I calculated the maximum atomic spin moment and band gap on the k-point mesh of 9 crystals that contain lithium with r2SCAN, using VASP, and the values are collected in the table below. Before these calculations I had relaxed the crystal structures with PBE+U. Gaps under 0.1 eV are given as zero. The column with the mean atomic mass is taken from the formula, not from the calculations.

| crystal | max. spin moment of an atom (μB) | mean atomic mass (u) | gap on the k-point mesh (eV) |
|---|---|---|---|
| Li4Cr3AlO8 (C2) | 2.85 | 21.2 | 3.0 |
| LiVO3 (C2/c) | 0.00 | 21.2 | 3.1 |
| LiNiPO4 (Pnma) | 1.72 | 22.9 | 2.9 |
| Li4Fe2Cu2O7 (C2/c) | 4.08 | 25.2 | 1.1 |
| LiMnFeO4 (Imma) | 4.11 | 26.0 | 0.7 |
| LiFeCuO2 (Pnma) | 3.61 | 31.7 | 0.2 |
| Li4Co3BiO8 (C2/m) | 2.87 | 33.8 | 0.0 |
| LiMn2PbF9 (C2/c) | 3.80 | 38.1 | 0.2 |
| LiNiPbF6 (P-31c) | 1.66 | 43.0 | 0.0 |

There is a loose tendency for crystals with a higher mean atomic mass to have a smaller band gap on the k-point mesh. I'd point out LiMn2PbF9 and Li4Co3BiO8 as a counterexample. LiMn2PbF9 has a mean atomic mass of 38.1 u and Li4Co3BiO8 one of 33.8 u, while their band gaps on the k-point mesh are 0.2 eV and 0.0 eV, so the band gap on the k-point mesh of LiMn2PbF9 is larger.